### Crystals that contain silicon: density, formation energy and mean nearest-neighbour distance

The table lists density, formation energy and mean nearest-neighbour distance for 13 crystals that contain silicon, calculated with LDA in VASP.

| crystal | structure | density (g/cm³) | formation energy (eV/atom) | mean nearest-neighbour distance (Å) |
|---|---|---|---|---|
| Si3SnO8 | C2/m | 5.28 | -2.795 | 1.7984 |
| Zn4Si3GeN8 | P-4 | 5.37 | -0.963 | 1.8170 |
| SiGePb2O8 | C2/m | 8.10 | -1.760 | 1.8652 |
| SiGePb2O6 | Cm | 7.27 | -1.798 | 1.8685 |
| Zr5SiN8 | I-4 | 5.57 | -1.613 | 1.9319 |
| TaSiC2 | P6_3mc | 8.06 | 0.113 | 1.9467 |
| Si11C | R3 | 2.50 | 0.090 | 2.1485 |
| Co2NiSi6 | P-3m1 | 5.13 | -0.595 | 2.2736 |
| CoNi2PtSi4 | Pm | 8.16 | -0.661 | 2.2778 |
| Mn4Co3IrSi4 | Pm | 8.48 | -0.417 | 2.2796 |
| Si3Sn4C | Pmm2 | 5.03 | 0.441 | 2.4033 |
| W3Si5Ge | Cm | 10.45 | -0.351 | 2.5851 |
| PdSi | CsCl type | 8.20 | -0.346 | 2.6059 |

The highest formation energy in the table belongs to Si3Sn4C (0.441 eV/atom), the lowest formation energy to Si3SnO8 (-2.795 eV/atom). Where the formation energy is higher, the mean nearest-neighbour distance is mostly larger as well.

The tendency does not hold in every case. Compare TaSiC2 and Mn4Co3IrSi4: the former has the higher formation energy (0.113 eV/atom against -0.417 eV/atom), but its mean nearest-neighbour distance is smaller (1.9467 Å against 2.2796 Å). Among the 3 crystals that contain oxygen, the formation energy averages -2.118 eV/atom. The other crystals average -0.430 eV/atom.